This page collects 12 crystals of three elements together with their mean nearest-neighbour distance and density, which we calculated with optB86b-vdW using VASP. The mean atomic mass is included for reference and is fixed by the formula, not by any calculation.

| crystal | structure | mean atomic mass (u) | mean nearest-neighbour distance (Å) | density (g/cm³) |
|---|---|---|---|---|
| Li2CN2 | I4/mmm | 10.8 | 1.57 | 1.529 |
| B2AsN | P-4m2 | 27.6 | 1.79 | 4.762 |
| HfV2H4 | I4_1/a | 40.6 | 1.82 | 8.358 |
| FeNi2S4 | spinel | 43.1 | 2.16 | 4.915 |
| Sc3AlN4 | R-3m | 27.2 | 2.18 | 4.264 |
| W3Mo2C5 | P-6m2 | 80.3 | 2.20 | 12.795 |
| Hf4CN3 | C2/m | 96.0 | 2.26 | 13.569 |
| Ga4Sb3As | Amm2 | 89.9 | 2.58 | 5.375 |
| HfTiSi4 | F222 | 56.4 | 2.59 | 6.173 |
| TiTeS | P-6m2 | 69.2 | 2.62 | 5.121 |
| TiCu2W | Pmm2 | 89.7 | 2.65 | 10.617 |
| MnFePd6 | P4/mmm | 93.7 | 2.72 | 10.762 |

On the whole, the mean nearest-neighbour distance follows the mean atomic mass: where the mean atomic mass is higher, the mean nearest-neighbour distance tends to be larger too. One exception to this is Hf4CN3, which has a higher mean atomic mass than TiTeS (96.0 u against 69.2 u), yet its mean nearest-neighbour distance of 2.26 Å is smaller than the 2.62 Å of TiTeS. MnFePd6 shows the largest mean nearest-neighbour distance in this set, 2.72 Å, and Li2CN2 the smallest, 1.57 Å.